Listed are 10 crystals of space group Cm with their density and volume per atom, as calculated in UPET with PET-MAD-S 1.6.

```json
[
  {"crystal": "W3Mo5N8", "density (g/cm³)": 11.741, "volume per atom (Å³)": 10.107},
  {"crystal": "Sc3AlIn3N7", "density (g/cm³)": 6.272, "volume per atom (Å³)": 11.430},
  {"crystal": "WSnO5", "density (g/cm³)": 7.069, "volume per atom (Å³)": 12.837},
  {"crystal": "Nb3Co6AgW3", "density (g/cm³)": 12.184, "volume per atom (Å³)": 13.542},
  {"crystal": "MgCd3O4", "density (g/cm³)": 5.873, "volume per atom (Å³)": 15.039},
  {"crystal": "InBSbN", "density (g/cm³)": 5.467, "volume per atom (Å³)": 19.848},
  {"crystal": "Ga5InP6", "density (g/cm³)": 4.255, "volume per atom (Å³)": 21.117},
  {"crystal": "Al5As3P2", "density (g/cm³)": 3.192, "volume per atom (Å³)": 21.932},
  {"crystal": "Al3GaAs3P", "density (g/cm³)": 3.787, "volume per atom (Å³)": 22.278},
  {"crystal": "In2SbAs", "density (g/cm³)": 5.616, "volume per atom (Å³)": 31.513}
]
```

- At the top of the range in volume per atom stood In2SbAs with 31.513 Å³, and at the bottom W3Mo5N8 with 10.107 Å³.
- In most pairs of crystals, the one with the larger volume per atom had the lower density.
- Nb3Co6AgW3 and Sc3AlIn3N7 did not fit the tendency. Nb3Co6AgW3 had the larger volume per atom, 13.542 Å³ against 11.430 Å³, and still the higher density, 12.184 g/cm³ against 6.272 g/cm³.
- Although the volume per atom of Nb3Co6AgW3 was larger than that of Sc3AlIn3N7, Nb3Co6AgW3 was the denser of the two, because its atoms were heavier on average (99 u against 43 u). Since density is the mean atomic mass divided by the volume per atom, this accounts for the difference.
- Crystals that contain arsenic, 3 in all, averaged 25.241 Å³ in volume per atom, against 14.846 Å³ for the remaining ones.